**Electron affinity, ionisation energy and band gap across single layers**

This table covers 19 single layers. It shows electron affinity, ionisation energy and band gap. These were computed with rev-vdW-DF2, using VASP 6.6.1. The crystal structures were relaxed beforehand with PBEsol.

```
crystal,electron affinity (eV),ionisation energy (eV),band gap (eV)
GeP,4.13,5.785,1.655
WMoSe4,3.88,5.434,1.552
WMoTe2Se2,3.79,5.120,1.327
InSb2Se4Br,4.55,5.761,1.207
NbReMo2S8,4.63,5.819,1.192
NbReWMoS8,4.61,5.800,1.187
WMoTe4,3.82,5.010,1.185
NbReW2S8,4.59,5.716,1.129
ScInSb4Se8Br2,4.49,5.614,1.121
ScSb2Se4Br,4.53,5.369,0.835
ZnTe,4.41,5.225,0.819
ZrTiSnS6,5.76,6.500,0.741
CrPS4,5.19,5.819,0.634
PbP,4.90,5.472,0.574
Zr2TiS6,5.74,6.298,0.559
TiSn2S6,5.97,6.523,0.552
CrBrO,4.85,5.366,0.512
CrSBr,5.44,5.901,0.463
GeSb2Te2Se2,4.82,5.046,0.230
```

Sort the crystals by ionisation energy. The electron affinity then mostly rises along the list. So a higher ionisation energy tends to go with a larger electron affinity. GeP and GeSb2Te2Se2 are one exception. The ionisation energy of GeP is higher (5.785 eV against 5.046 eV). But its electron affinity is smaller (4.13 eV against 4.82 eV). The ionisation energy of WMoTe4 is 5.010 eV. For GeSb2Te2Se2, it is 5.046 eV, nearly the same. But the electron affinity values are 3.82 eV and 4.82 eV.